For 7 crystals that contain zirconium I calculated the volume per atom and density with PET-OMat-S, using UPET 0.3.1, and collected the results below.

```
crystal	volume per atom (Å³)	density (g/cm³)
Zr3Ta3Sn4 (Amm2)	21.31	10.06
Zr6NiTe2 (P-62m)	21.39	7.43
YZrFe4 (F-43m)	15.11	7.39
Zr2PC (P-3m1)	15.66	5.98
ZrTi4N5 (C2/m)	10.18	5.76
ZrHfV2O8 (C222)	12.92	5.35
SrZrO3 (P4mm)	14.63	5.15
```

Zr3Ta3Sn4 has the highest density in the table at 10.06 g/cm³, and SrZrO3 the lowest at 5.15 g/cm³. On the whole, volume per atom goes up with density: where the density is higher, the volume per atom tends to be larger too. Compare ZrTi4N5 and SrZrO3: ZrTi4N5 has a density of 5.76 g/cm³ and SrZrO3 one of 5.15 g/cm³, so ZrTi4N5 has the higher density. Its volume per atom is smaller, though: 10.18 Å³ for ZrTi4N5, 14.63 Å³ for SrZrO3. The density follows from two numbers, the mean atomic mass and the volume per atom. Divide the first (in u) by the second (in Å³) and multiply by 1.6605 to get g/cm³. Zr6NiTe2 and YZrFe4 have nearly the same density (7.43 g/cm³ and 7.39 g/cm³) but clearly different values of volume per atom: 21.39 Å³ and 15.11 Å³.